### Table of minimum direct gap and mean nearest-neighbour distance for films that contain selenium

For 7 films that contain selenium we computed the minimum direct gap and mean nearest-neighbour distance with PBE+D4 in CP2K 2026.2, and the results are collected in the table.

```
crystal            crystal structure                     film  minimum direct gap (eV)  mean nearest-neighbour distance (Å)
Cd3TeSe2(110)                      –  13 Å, Te at the surface                     0.92                               2.6563
CdSe(110)                zinc blende                    8.7 Å                     1.41                               2.6185
Cd3Se2S(110)                       –   13 Å, S at the surface                     1.14                               2.5777
Cd2HgSeS2(11-20)                P3m1                    6.3 Å                     1.37                               2.5363
Li2In2SeS3(11-20)                  –   8 Å, Se at the surface                     2.25                               2.4772
Li4SeS(11-20)                   R-3m                    4.2 Å                     3.27                               2.4019
Bi2SeO2(101)                  I4/mmm                    7.5 Å                     1.77                               2.3440
```

A smaller minimum direct gap is usually found in the crystals with a larger mean nearest-neighbour distance, although not in every case. The tendency does not hold for CdSe(110) and Cd3Se2S(110). The mean nearest-neighbour distance of CdSe(110) is larger, 2.6185 Å compared with 2.5777 Å, but its minimum direct gap, 1.41 eV, is larger than that of Cd3Se2S(110), 1.14 eV.

Li4SeS(11-20) has the largest minimum direct gap in the table, at 3.27 eV, and Cd3TeSe2(110) has the smallest minimum direct gap, at 0.92 eV. The 4 crystals that contain cadmium have a mean minimum direct gap of 1.21 eV, the others one of 2.43 eV.